## Crystals that contain indium: mean nearest-neighbour distance, bulk modulus and formation energy

Below are 12 crystals that contain indium. The mean nearest-neighbour distance, bulk modulus and formation energy shown for them are PBE results from GPAW.

| crystal | structure | mean nearest-neighbour distance (Å) | bulk modulus (GPa) | formation energy (eV/atom) |
|---|---|---|---|---|
| InSe | rock salt | 2.96 | 50.5 | -0.44 |
| AlInAs2 | P-4m2 | 2.54 | 58.2 | -0.36 |
| InCuTe2 | P-4m2 | 2.67 | 43.6 | -0.28 |
| InN | wurtzite | 2.18 | 124.1 | 0.10 |
| Li2AlIn | Heusler | 2.83 | 38.0 | -0.18 |
| Al2In2As3P | Pmm2 | 2.50 | 61.3 | -0.37 |
| InN | NiAs type | 2.37 | 149.4 | 0.49 |
| AlGaIn2Sb4 | P-4m2 | 2.75 | 41.9 | -0.14 |
| InN | rock salt | 2.35 | 161.2 | 0.33 |
| InBSbAs | P3m1 | 2.30 | 62.6 | 0.23 |
| Ga3InSb2As2 | Amm2 | 2.59 | 49.3 | -0.20 |
| GaInTeS | Pm | 2.55 | 23.9 | -0.39 |

Put the mean nearest-neighbour distance next to the bulk modulus. Where the mean nearest-neighbour distance is larger, the bulk modulus is mostly lower. Not every pair follows this. For InSe, the mean nearest-neighbour distance is 2.96 Å, above the 2.55 Å of GaInTeS. But the bulk modulus of InSe is 50.5 GPa, which is higher than the 23.9 GPa of GaInTeS. InSe has the largest mean nearest-neighbour distance here, 2.96 Å. InN (wurtzite) has the smallest, 2.18 Å.